The following mean nearest-neighbour distance and formation energy of 11 crystals of four elements come from calculations I ran in SevenNet with SevenNet-l3i5.

```
crystal      structure  mean nearest-neighbour distance (Å)  formation energy (eV/atom)
GaIn4As4P         I4mm                                2.704                      -0.043
MnFeNiPt          P4mm                                2.510                      -0.098
HfTa2W2C5         Imm2                                2.202                      -0.395
FeNiW4B4          C2/m                                2.100                      -0.457
Sr2NiCu3As4       C222                                2.603                      -0.554
Sc3AlIn2N6        P31m                                2.034                      -1.038
Sr2SnPbO6        Fm-3m                                2.251                      -1.879
ZrTiPb2O6         Amm2                                2.041                      -2.362
HfAl2PbO6        I-42m                                2.010                      -2.561
Ba2CaB2O6         C2/m                                1.735                      -2.856
LuYAl2O6         P-3m1                                1.941                      -3.277
```

Crystals with a higher formation energy mostly have a larger mean nearest-neighbour distance as well. HfTa2W2C5 and Sr2NiCu3As4 go against this: HfTa2W2C5 has the higher formation energy of the two (-0.395 eV/atom against -0.554 eV/atom), yet its mean nearest-neighbour distance is smaller (2.202 Å against 2.603 Å). The formation energy ranges from -3.277 eV/atom for LuYAl2O6 to -0.043 eV/atom for GaIn4As4P. I find a mean formation energy of -2.587 eV/atom for the 5 crystals that contain oxygen and of -0.431 eV/atom for the remainder.